### Antimony-doped crystals: change in volume per atom, maximum gap near the Fermi level and distance to the site's neighbours

The numbers below are calculated, not measured: change in volume per atom, maximum gap near the Fermi level and distance to the site's neighbours for 14 antimony-doped crystals, obtained with r2SCAN in GPAW 26.7.0.

```
crystal	crystal structure	defect	change in volume (%)	max. gap near the Fermi level (eV)	mean distance to neighbours (Å)
GeTe	R3m	Sb-doped, cell of 32 atoms	0.429	0.26	3.1098
Mg2Ge	antifluorite	Sb-doped, cell of 24 atoms	2.350	0.33	2.9329
Mg2Pb4SeS5	P3m1	Sb-doped, cell of 36 atoms	-0.860	0.23	2.8771
Cd3Hg2Te5	R3m	Sb-doped, cell of 30 atoms	-0.358	0.22	2.7453
SiGe3	P3m1	Sb-doped, cell of 36 atoms	1.613	0.22	2.6111
Si3Ge2	Cm	Sb-doped, cell of 30 atoms	1.654	0.68	2.5965
Al2GaAs3	P3m1	Sb-doped, cell of 24 atoms	2.002	1.36	2.5881
OsAs2	Pnnm	Sb-doped, cell of 24 atoms	1.657	0.75	2.5806
Si2GeC	I-42d	Sb-doped, cell of 32 atoms	1.238	0.48	2.5155
CdP2	Pna2_1	Sb-doped, cell of 24 atoms	3.006	1.57	2.4781
CoAsS	P2_13	Sb-doped, cell of 24 atoms	1.962	1.06	2.4341
Zn2Sn3O8	P6_3mc	Sb-doped, cell of 26 atoms	5.174	0.83	2.1757
Si3SnO8	Cmmm	Sb-doped, cell of 24 atoms	9.163	2.21	2.0615
SnC7	P-43m	Sb-doped, cell of 32 atoms	0.310	1.06	1.9301
```

In this set, Sb-doped GeTe has the largest distance to the site's neighbours, 3.1098 Å, and Sb-doped SnC7 the smallest, 1.9301 Å. There is a general tendency for the distance to the site's neighbours to be smaller when the maximum gap near the Fermi level is larger, but it is a tendency, not a strict rule. For Sb-doped Mg2Ge and Sb-doped SiGe3, the maximum gap near the Fermi level is 0.33 eV and 0.22 eV, and the distance to the site's neighbours is 2.9329 Å and 2.6111 Å. Here the crystal with the larger maximum gap near the Fermi level has the larger distance to the site's neighbours, against the tendency. If you take the 3 entries that contain tin, their distance to the site's neighbours averages 2.0558 Å. For the others the average is 2.6790 Å.